The following table gives calculated values of band gaps for 6 crystals of space group Pm that contain sulfur. The calculations were carried out in SIESTA at the LDA level. Before these calculations, the crystal structures had been relaxed with PBE+D3(BJ). Unlike the other columns, the mean atomic mass was not calculated but derived from the formula of each crystal.

| crystal | mean atomic mass (u) | band gap (eV) |
|---|---|---|
| Pt4Te2Se3S3 | 114.05 | 0.0 |
| In8Se5S3 | 88.10 | 0.4 |
| Re3MoSe3S5 | 87.65 | 0.0 |
| TiSnSe3S | 72.59 | 0.0 |
| Ga8Se5S3 | 65.55 | 1.0 |
| Al8Se5S3 | 44.18 | 1.1 |

In Al8Se5S3 1.1 eV, Ga8Se5S3 1.0 eV, In8Se5S3 0.4 eV, where only one element changes from one member of its group to the next, the band gap becomes smaller step by step. On the whole, the band gap is smaller where the mean atomic mass is higher, even if not every pair of crystals follows this pattern. One pair that departs from this trend is In8Se5S3 and TiSnSe3S. Although the mean atomic mass of In8Se5S3 is higher (88.10 u compared with 72.59 u), its band gap of 0.4 eV is larger than the 0.0 eV found for TiSnSe3S.

With LDA, calculated band gaps tend to come out smaller than the measured values.